Poisson's ratio, formation energy, shear modulus and elastic constant C44 calculated for crystals of space group P-3m1 that contain sulfur

For this part of the report, 13 crystals of space group P-3m1 that contain sulfur were calculated with PBE+D3(BJ) in the unnamed plane-wave code, and their Poisson's ratio, formation energy, shear modulus and elastic constant C44 are given in the table.

| crystal | Poisson's ratio | formation energy (eV/atom) | shear modulus (GPa) | C44 (GPa) |
|---|---|---|---|---|
| W2Se3S | 0.1934 | -0.653 | 45.83 | 22.5 |
| TiSnS4 | 0.2316 | -0.948 | 26.10 | 11.7 |
| ZrTiS4 | 0.1986 | -1.522 | 30.89 | 15.5 |
| HfTiS4 | 0.2004 | -1.536 | 31.22 | 15.1 |
| In2SeS | 0.2743 | -0.532 | 15.12 | 9.4 |
| ZrSeS | 0.2127 | -1.507 | 26.31 | 13.5 |
| Al2SeS | 0.2497 | -0.782 | 19.59 | 8.9 |
| TiPtS4 | 0.2043 | -0.932 | 35.96 | 25.8 |
| Ga2SeS | 0.2435 | -0.638 | 20.15 | 9.5 |
| V2Se3S | 0.2618 | -0.769 | 27.61 | 12.3 |
| HfSeS | 0.2078 | -1.506 | 26.84 | 12.8 |
| ZrTiSe2S2 | 0.2023 | -1.390 | 28.65 | 16.2 |
| Mo2Se3S | 0.2030 | -0.757 | 42.12 | 21.6 |

At the top end, the Poisson's ratio of In2SeS was 0.2743. At the bottom end was W2Se3S, with a Poisson's ratio of 0.1934. Crystals with a higher Poisson's ratio tended to have a lower shear modulus. V2Se3S and TiSnS4 went against this. With 0.2618, V2Se3S had a higher Poisson's ratio than TiSnS4, which had 0.2316. Even so, the shear modulus of V2Se3S, 27.61 GPa, was higher than that of TiSnS4, 26.10 GPa. A second departure from the tendency appeared for Mo2Se3S against ZrTiS4. The higher Poisson's ratio belonged to Mo2Se3S (0.2030, compared with 0.1986 for ZrTiS4), but the shear modulus we calculated for Mo2Se3S (42.12 GPa) is higher than that for ZrTiS4 (30.89 GPa). Although the Poisson's ratio of ZrTiSe2S2 (0.2023) was very close to that of Mo2Se3S (0.2030), the shear modulus was clearly different: 28.65 GPa for ZrTiSe2S2 and 42.12 GPa for Mo2Se3S. For Al2SeS 0.2497, Ga2SeS 0.2435, In2SeS 0.2743, where one element was exchanged for the one below it in its group, the Poisson's ratio showed no steady trend.